# Density and mean nearest-neighbour distance: crystals that contain yttrium

We calculated the density and mean nearest-neighbour distance of 12 crystals that contain yttrium with PET-OMat-S+D3(BJ), using UPET. The table collects the results. The mean atomic mass is read off the formula. It is not an output of the calculations.

| crystal | structure | density (g/cm³) | mean nearest-neighbour distance (Å) | mean atomic mass (u) |
|---|---|---|---|---|
| LiYS2O8 | Amm2 | 3.37 | 1.60 | 24.0 |
| Y2GaInO6 | P-6m2 | 5.67 | 2.07 | 45.8 |
| YSc2Al2GaN6 | C2 | 5.05 | 2.10 | 32.2 |
| YAl2InN4 | Pmm2 | 5.95 | 2.10 | 39.2 |
| YSc3AlN5 | Cm | 4.67 | 2.15 | 32.1 |
| YScO3 | P3m1 | 4.92 | 2.16 | 36.4 |
| YGa5N6 | P-3m1 | 6.99 | 2.16 | 43.5 |
| Y2O3 | Ia-3 | 5.05 | 2.25 | 45.2 |
| Y2ScAlN4 | I4/mmm | 5.11 | 2.26 | 38.2 |
| Y2ScInN4 | Cmme | 6.17 | 2.33 | 49.2 |
| Y2ZnS4 | spinel | 3.82 | 2.47 | 53.1 |
| Y2SeS2 | P-3m1 | 3.32 | 2.60 | 64.2 |

Crystals with a higher mean atomic mass mostly have a larger mean nearest-neighbour distance too. Compare Y2GaInO6 and YScO3. The mean atomic mass of Y2GaInO6 is higher, 45.8 u against 36.4 u, but its mean nearest-neighbour distance is smaller: 2.07 Å against 2.16 Å. The mean nearest-neighbour distance ranges from 1.60 Å for LiYS2O8 up to 2.60 Å for Y2SeS2. Calculations of this kind do not show whether all of these crystals can be made, and some of them exist only on paper.